### Computed entropy at 298 K, Debye temperature and shear modulus for crystals of the Cu3Au type

The table below lists 14 crystals of the Cu3Au type with their entropy at 298 K, Debye temperature and shear modulus, all calculated with PET-OMAD-S in UPET.

| crystal | entropy at 298 K (J/(K·mol of atoms)) | elastic Debye temperature (K) | shear modulus (GPa) |
|---|---|---|---|
| ScAl3 | 23.95 | 574 | 62.10 |
| NbIr3 | 33.84 | 428 | 191.24 |
| TaIr3 | 34.50 | 417 | 205.41 |
| HfRh3 | 34.12 | 381 | 108.72 |
| Ni3Pb | 35.73 | 317 | 60.78 |
| Cu3Au | 36.34 | 281 | 48.43 |
| InPd3 | 38.71 | 259 | 42.72 |
| AgPt3 | 38.80 | 251 | 64.84 |
| YIn3 | 44.44 | 229 | 29.70 |
| ScIn3 | 41.83 | 226 | 26.52 |
| LaIn3 | 47.99 | 211 | 27.34 |
| Au3Rh | 42.45 | 175 | 30.59 |
| YPb3 | 54.22 | 101 | 8.72 |
| LaPb3 | 57.57 | 99 | 8.71 |

There is a tendency for the entropy at 298 K to be lower where the Debye temperature is higher. Compare TaIr3 with HfRh3: at 417 K against 381 K, the Debye temperature of TaIr3 is higher, while its entropy at 298 K of 34.50 J/(K·mol of atoms) is higher than the 34.12 J/(K·mol of atoms) of HfRh3. Replacing one element by the next one down its group increases the entropy at 298 K at each step: ScIn3 41.83 J/(K·mol of atoms), YIn3 44.44 J/(K·mol of atoms), LaIn3 47.99 J/(K·mol of atoms).